# Results on minimum optical phonon frequency, shear modulus, maximum zone-centre phonon frequency without LO shift and density for crystals of space group Ima2

Calculations with PET-OMAD-S in UPET 0.3.1 have now been completed for 11 crystals of space group Ima2, and the table presents the resulting minimum optical phonon frequency, shear modulus, maximum zone-centre phonon frequency without LO shift and density.

```
crystal,min. optical phonon at Γ (cm⁻¹),shear modulus (GPa),"max. phonon at Γ, no LO shift (cm⁻¹)",density (g/cm³)
HfSnN2,60.93,28.5,780,8.13
ZrHfIn,55.34,53.5,246,9.65
ZrSnN2,68.11,25.6,750,5.83
ZrHfGa,78.80,53.1,234,9.67
ZrWGe,86.00,85.8,299,11.31
HfWSi,87.48,92.8,402,13.49
TiSnN2,85.02,40.7,779,5.47
HfMoSi,108.91,88.3,381,10.42
ZrWC,136.56,118.6,560,12.18
RhPbBi,56.66,27.1,160,13.01
HfTaSi,101.16,94.2,376,12.69
```

- At the upper end of the range, ZrWC reaches a shear modulus of 118.6 GPa. At the lower end stands ZrSnN2, with 25.6 GPa.
- Where the minimum optical phonon frequency is higher, the shear modulus is usually higher too.
- ZrSnN2 and ZrHfIn form an exception: the higher minimum optical phonon frequency belongs to ZrSnN2 (68.11 cm⁻¹, compared with 55.34 cm⁻¹), whereas its shear modulus (25.6 GPa) is lower than that of ZrHfIn (53.5 GPa).